Results for crystals of space group R-3m: longitudinal speed of sound, mean nearest-neighbour distance and shear modulus

The following table holds longitudinal speed of sound, mean nearest-neighbour distance and shear modulus of 7 crystals of space group R-3m, as computed with PET-OMat-S+D3(BJ) in UPET.

| crystal | longitudinal speed of sound (km/s) | mean nearest-neighbour distance (Å) | shear modulus (GPa) |
|---|---|---|---|
| Cs2BrCl | 2.4 | 3.54 | 6 |
| Ba2PI | 3.2 | 3.31 | 15 |
| P2Se3 | 3.6 | 2.55 | 21 |
| BaTa2Nb2O11 | 5.1 | 1.94 | 37 |
| GaInCu2O4 | 5.5 | 1.91 | 37 |
| AlInCu2O4 | 5.9 | 1.90 | 43 |
| Y2Sc3N5 | 8.5 | 2.30 | 139 |

We see a general tendency for a larger mean nearest-neighbour distance to go with a lower longitudinal speed of sound. Compare Y2Sc3N5 with GaInCu2O4: the mean nearest-neighbour distance of Y2Sc3N5 is larger (2.30 Å against 1.91 Å), and still its longitudinal speed of sound is higher, at 8.5 km/s against 5.5 km/s. The mean nearest-neighbour distance spans from 1.90 Å for AlInCu2O4 to 3.54 Å for Cs2BrCl.